# Calculated mean nearest-neighbour distance, Poisson's ratio and shear modulus for a set of crystals of space group I4mm

Tabulated are calculated mean nearest-neighbour distance, Poisson's ratio and shear modulus (PBE+D3(BJ), VASP) for 7 crystals of space group I4mm.

| crystal | mean nearest-neighbour distance (Å) | Poisson's ratio | shear modulus (GPa) |
|---|---|---|---|
| Bi4BrCl3O4 | 2.5852 | 0.259 | 29.28 |
| CuSnO2 | 2.0576 | 0.382 | 22.45 |
| Bi3SbBr4O4 | 2.5577 | 0.237 | 25.68 |
| MgSnS2 | 2.5116 | 0.343 | 19.65 |
| MgSnO2 | 2.0644 | 0.354 | 21.91 |
| Bi4Br3ClO4 | 2.6080 | 0.239 | 26.65 |
| CdSnO2 | 2.1824 | 0.397 | 17.79 |

CdSnO2 has the highest Poisson's ratio (0.397), Bi3SbBr4O4 the lowest (0.237). Where the mean nearest-neighbour distance is larger, the Poisson's ratio is usually lower. Counter to this, the Poisson's ratio of Bi4BrCl3O4 (0.259) is higher than that of Bi3SbBr4O4 (0.237), although Bi4BrCl3O4 has the larger mean nearest-neighbour distance (2.5852 Å against 2.5577 Å). The 3 crystals that contain bromine have a mean Poisson's ratio of 0.245, against 0.369 for the rest.